Results for crystals of three elements: volume per atom and density

Listed below are 11 crystals of three elements together with their volume per atom and density. Each value comes from a calculation with r2SCAN in VASP.

```
crystal           volume per atom (Å³)  density (g/cm³)
SrPtSn3 (I4mm)                    26.3              8.1
GeSnO4 (Pmmm)                     10.8              6.5
Nb2SiN (Amm2)                     14.1              6.7
SrSnS3 (P6_3mc)                   26.0              3.9
Na4H3F (P4/mmm)                   13.2              1.8
LiBiS2 (P4/mmm)                   21.5              5.4
TiV3O8 (Pm)                       15.7              2.9
Ti2AlB6 (R-3m)                     8.5              4.1
NbSi3C4 (Cmmm)                     9.2              5.1
Zr3HfSe8 (P-4m2)                  24.0              6.2
BaTiS3 (P3m1)                     23.7              3.9
```

At the upper end of the volume per atom values is SrPtSn3, with 26.3 Å³. At the lower end is Ti2AlB6, with 8.5 Å³. There is no clear connection between the density and the volume per atom of these crystals. The relation used here is simple. Density is the mean atomic mass divided by the volume per atom, and with u and Å³ as units the conversion factor to g/cm³ is 1.6605.